**Table of formation energy, minimum optical phonon frequency, lattice parameter a and density for crystals of space group P3m1**

Each row is one of 11 crystals of space group P3m1. The columns hold the formation energy, minimum optical phonon frequency, lattice parameter a and density. We calculated them in SIESTA 5.4.2 with PBE+D3.

| crystal | formation energy (eV/atom) | min. optical phonon at Γ (cm⁻¹) | a (Å) | density (g/cm³) |
|---|---|---|---|---|
| Ca2AsCl | -1.7878 | 89.2 | 4.348 | 2.657 |
| AlGaSbP | -0.2845 | 60.0 | 4.119 | 4.136 |
| Zn5CdSeS5 | -0.8692 | 31.3 | 3.881 | 4.513 |
| Ga4TeSeS2 | -0.5874 | 22.9 | 3.820 | 4.538 |
| AlGaSbAs | -0.2721 | 49.7 | 4.206 | 4.581 |
| In4TeSeS2 | -0.5306 | 19.2 | 4.094 | 5.039 |
| AlGa2InSb4 | -0.1327 | 29.0 | 4.442 | 5.096 |
| Zn2TeSe | -0.4007 | 38.3 | 4.205 | 5.301 |
| Cd2HgTe3 | -0.2874 | 14.7 | 4.659 | 6.283 |
| ZnHgSe2 | -0.4371 | 20.8 | 4.177 | 6.840 |
| HgCdSe2 | -0.4313 | 20.8 | 4.353 | 6.854 |

The highest minimum optical phonon frequency belongs to Ca2AsCl (89.2 cm⁻¹). The lowest minimum optical phonon frequency belongs to Cd2HgTe3 (14.7 cm⁻¹). The density and the minimum optical phonon frequency mostly move in opposite directions here. Where the density is higher, the minimum optical phonon frequency is usually lower. Compare Zn2TeSe with Ga4TeSeS2. The density is 5.301 g/cm³ for Zn2TeSe and 4.538 g/cm³ for Ga4TeSeS2. By the tendency, you would expect the opposite of what we find: the minimum optical phonon frequency of Zn2TeSe is higher, 38.3 cm⁻¹ against 22.9 cm⁻¹. The same happens with AlGaSbAs and Zn5CdSeS5. AlGaSbAs has a higher density than Zn5CdSeS5 (4.581 g/cm³ vs. 4.513 g/cm³). But the minimum optical phonon frequency of AlGaSbAs is higher: 49.7 cm⁻¹ vs. 31.3 cm⁻¹.